For 8 crystals of three elements, the transverse speed of sound, Poisson's ratio, shear modulus and volume per atom were computed at the PET-OMat-S level in UPET 0.3.1 and are listed here.

\begin{tabular}{lrrrr}
\hline
crystal & transverse speed of sound (km/s) & Poisson's ratio & shear modulus (GPa) & volume per atom (Å³) \\
\hline
ZrHfSi2 (Pmc2\_1) & 3.4 & 0.24 & 88.70 & 17.440 \\
Ti2PtSi2 (P4/mbm) & 3.4 & 0.27 & 89.99 & 14.898 \\
HfMoN2 (Imm2) & 3.7 & 0.27 & 154.43 & 11.079 \\
AlFeCo2 (P4/mmm) & 3.7 & 0.27 & 98.98 & 11.550 \\
Co3IrW2 (R-3m) & 2.8 & 0.30 & 120.57 & 12.919 \\
Fe2CoNi (Cmmm) & 2.5 & 0.34 & 54.29 & 11.236 \\
CdHg4S5 (P3m1) & 1.6 & 0.36 & 16.10 & 26.845 \\
GdMgCo4 (F-43m) & 2.0 & 0.36 & 33.02 & 14.454 \\
\hline
\end{tabular}

There was a general trend in the table for the Poisson's ratio to be lower when the transverse speed of sound was higher. Comparing HfMoN2 with ZrHfSi2 gave an exception. HfMoN2 had a higher transverse speed of sound, 3.7 km/s against 3.4 km/s, and still a Poisson's ratio that was higher, 0.27 against 0.24.